Table of mean nearest-neighbour distance, maximum zone-centre phonon frequency without LO shift, bulk modulus and shear modulus for a set of crystals of space group Imm2

Here are 10 crystals of space group Imm2 with their mean nearest-neighbour distance, maximum zone-centre phonon frequency without LO shift, bulk modulus and shear modulus. Every value was computed with GFN1-xTB, and the runs were done in tblite.

| crystal | mean nearest-neighbour distance (Å) | max. phonon at Γ, no LO shift (cm⁻¹) | bulk modulus (GPa) | shear modulus (GPa) |
|---|---|---|---|---|
| Ga4InAs5 | 2.483 | 243.48 | 59 | 27.1 |
| Si2Ge3Sn | 2.478 | 351.47 | 75 | 33.8 |
| Ga3In2As5 | 2.472 | 256.03 | 60 | 24.1 |
| Si3Ge2Sn | 2.462 | 418.08 | 75 | 31.6 |
| W3MoSe2S6 | 2.434 | 428.95 | 58 | 35.4 |
| Al2GaAs3 | 2.428 | 332.17 | 63 | 28.6 |
| Al4GaAs5 | 2.422 | 351.76 | 65 | 28.2 |
| Al4GaP5 | 2.404 | 399.91 | 67 | 37.7 |
| Al5SbP4 | 2.388 | 431.04 | 71 | 34.1 |
| SiC | 1.817 | 829.51 | 187 | 102.2 |

At the top of the range, the maximum zone-centre phonon frequency without LO shift of SiC is highest, at 829.51 cm⁻¹. At the bottom sits Ga4InAs5, with 243.48 cm⁻¹. There is a general tendency for a higher shear modulus to come with a higher maximum zone-centre phonon frequency without LO shift, with some exceptions. Not every crystal fits, though. Al5SbP4 has a maximum zone-centre phonon frequency without LO shift of 431.04 cm⁻¹ against 399.91 cm⁻¹ for Al4GaP5, but its shear modulus, at 34.1 GPa, is lower than the 37.7 GPa of Al4GaP5. The 3 crystals that contain silicon have a mean maximum zone-centre phonon frequency without LO shift of 533.02 cm⁻¹, compared with 349.05 cm⁻¹ for the rest.